The table lists the density, volume per atom and formation energy of 9 crystals of space group C2 that contain thallium, calculated with PBE in VASP. Unlike the calculated columns, the mean atomic mass comes from the formula.

```
crystal       mean atomic mass (u)  density (g/cm³)  volume per atom (Å³)  formation energy (eV/atom)
RbTlBi2O4                     96.5            6.912                23.179                     -1.1552
CsRbTl2Bi4O8                  99.4            6.657                24.805                     -1.1527
GaTlTeSe                     120.2            6.384                31.258                     -0.2744
InTlCu2Se2S2                  83.5            5.728                24.220                     -0.3422
Mg10TlPb                      54.6            3.826                23.675                     -0.0183
Mg10TlCd                      46.7            3.392                22.837                     -0.0285
Mg10InTl                      46.9            3.361                23.150                     -0.0294
Mg10GaTl                      43.1            3.186                22.463                     -0.0274
Mg10AlTl                      39.5            2.921                22.474                      0.0002
```

Values of volume per atom range from 22.463 Å³ for Mg10GaTl to 31.258 Å³ for GaTlTeSe. A larger volume per atom mostly goes with a higher mean atomic mass, though not in every case. Compared with RbTlBi2O4, InTlCu2Se2S2 has a larger volume per atom (24.220 Å³ versus 23.179 Å³) and yet a lower mean atomic mass (83.5 u versus 96.5 u). The mean volume per atom is 22.920 Å³ among the 5 crystals that contain magnesium and 25.865 Å³ among the rest.

Volumes from PBE tend to be slightly above measured values, which makes the densities slightly too low.